This entry records calculated elastic constant C33, elastic constant C44 and shear modulus for 12 crystals of space group P4/mmm. All values were obtained with MACE-MPA-0 as implemented in MACE.

```
crystal     C33 (GPa)  C44 (GPa)  shear modulus (GPa)
Sc2AlGaN4         287        137                123.6
Co2NiRu           334        135                116.6
Mn2ZnAl           175        118                 73.2
VCrCN             612        110                143.4
Co2NiRuSi8        206         81                 45.4
Ta2Al5Ru          278         73                 59.1
TiCrN2            460         67                 87.0
Al2Rh             330         59                 67.8
TiAg3             120         45                 25.5
Al2Pt             228         40                 41.0
BaSrCuTeO2         82         26                 32.5
Al2TeS            100         16                 26.4
```

There is a general tendency for the elastic constant C33 to be higher in crystals whose shear modulus is higher. Comparing Sc2AlGaN4 with TiCrN2 gives a counterexample. The shear modulus is higher for Sc2AlGaN4 (123.6 GPa against 87.0 GPa), while the elastic constant C33 is lower (287 GPa against 460 GPa). The highest shear modulus in the table belongs to VCrCN, at 143.4 GPa. The lowest belongs to TiAg3, at 25.5 GPa.